The table below collects the calculated band gaps of 8 crystals that contain zinc, obtained with PBE in Quantum ESPRESSO 7.5. The mean atomic mass is given by the chemical formula alone and was not calculated.

| crystal | mean atomic mass (u) | band gap (eV) |
|---|---|---|
| ZnFe2Se4 (spinel) | 70.42 | 0.0 |
| ZnCd2CuO4 (P3m1) | 52.22 | 0.0 |
| MnZnAlCu (P4mm) | 52.71 | 0.0 |
| LiZnSb (P6_3mc) | 64.69 | 0.4 |
| MgZnSiSnN4 (I-4) | 36.56 | 1.7 |
| CaZnO2 (Cmmm) | 34.36 | 1.8 |
| Mg3ZnO4 (P3m1) | 25.29 | 2.1 |
| Nb2ZnCdO7 (C2) | 43.24 | 3.2 |

For the 4 crystals that contain oxygen, the band gap averages 1.8 eV, whereas the other crystals average 0.5 eV. Broadly, the band gap and the mean atomic mass move in opposite directions, with some exceptions. An exception appears with LiZnSb and ZnCd2CuO4. Although LiZnSb has the larger band gap (0.4 eV against 0.0 eV), its mean atomic mass of 64.69 u is higher than the 52.22 u of ZnCd2CuO4.